Computed defect formation energy and maximum gap near the Fermi level across point defects in crystals that contain germanium

For 12 point defects in crystals that contain germanium, defect formation energy and maximum gap near the Fermi level were computed with Quantum ESPRESSO 7.5 at the PBE level and are collected below.

\begin{tabular}{lrrrr}
\hline
crystal & crystal structure & defect & defect formation energy (eV) & max. gap near the Fermi level (eV) \\
\hline
Si3GeSn2N8 & Imm2 & Si-on-Sn antisite, cell of 28 atoms & -3.4 & 1.5 \\
Ge3N4 & P31c & Li interstitial, cell of 29 atoms & 0.2 & 1.8 \\
Ge2TeS & Cm & H interstitial, cell of 37 atoms & 1.2 & 0.6 \\
Ge2SnN4 & Imma & N vacancy (next to 3 Ge and 1 Sn), cell of 27 atoms & 1.3 & 0.4 \\
Si3GeO8 & C2 & O interstitial, cell of 25 atoms & 1.9 & 3.9 \\
HfGeO4 & I4\_1/a & O interstitial, cell of 25 atoms & 2.5 & 4.0 \\
In2Ge2O7 & C2/m & Ge interstitial, cell of 34 atoms & 2.8 & 1.4 \\
SiGeO4 & P2\_1 & O vacancy (site 4 of 4), cell of 23 atoms & 3.0 & 3.9 \\
TiPtGe & half-Heusler & Pt vacancy, cell of 23 atoms & 3.2 & 0.6 \\
ZrHfGe2O8 & I-4 & O vacancy (site 2 of 2), cell of 23 atoms & 3.8 & 2.6 \\
GeSnO4 & Pmn2\_1 & O vacancy (next to 2 Ge and 1 Sn), cell of 23 atoms & 3.9 & 0.7 \\
Si2Ge3SnN8 & Pm & N-on-Ge antisite (site 2 of 3), cell of 28 atoms & 7.6 & 0.3 \\
\hline
\end{tabular}

Within this table, maximum gap near the Fermi level gives little indication of defect formation energy. Here the defects carry no charge, and their energies assume atoms are exchanged with the pure elements.